### Band gap on the k-point mesh and maximum atomic spin moment of crystals of four elements

We calculate the band gap on the k-point mesh and maximum atomic spin moment of 9 crystals of four elements with r2SCAN, using VASP 6.6.1, and collect the results in the table below. We use crystal structures that were previously relaxed with PBE+U. Zero stands for any gap under 0.1 eV. Unlike the other columns, the mean atomic mass comes directly from the formula rather than from the calculations.

```
crystal	mean atomic mass (u)	gap on the k-point mesh (eV)	max. spin moment of an atom (μB)
Ba2YMn3O8 (P4/mmm)	46.88	0.00	3.96
VMnAgO4 (Pnma)	39.68	1.79	4.50
Rb3Mn2FeF9 (P6_3/mmc)	39.54	1.04	4.59
VCoRhO4 (Imma)	39.54	0.62	2.59
V3Zn2CrO8 (R3m)	33.11	0.50	2.86
BaMnP2O8 (P-3m1)	31.85	1.52	2.86
Sr2VP2O9 (Cc)	30.87	0.65	1.05
Fe4B3SbO10 (Cm)	29.86	0.79	3.66
Na2Ti2VO7 (P2_1/m)	25.39	0.82	1.01
```

The maximum atomic spin moment mostly increases along with the mean atomic mass: a higher mean atomic mass usually comes with a larger maximum atomic spin moment. Compared with Fe4B3SbO10, VCoRhO4 has a higher mean atomic mass (39.54 u against 29.86 u) but a smaller maximum atomic spin moment (2.59 μB against 3.66 μB), contrary to the trend. Separating the 4 crystals that contain manganese from the rest gives mean values of maximum atomic spin moment of 3.98 μB and 2.23 μB, respectively.

Some of these crystals exist only on paper, and calculations of this kind do not tell whether the others can be made.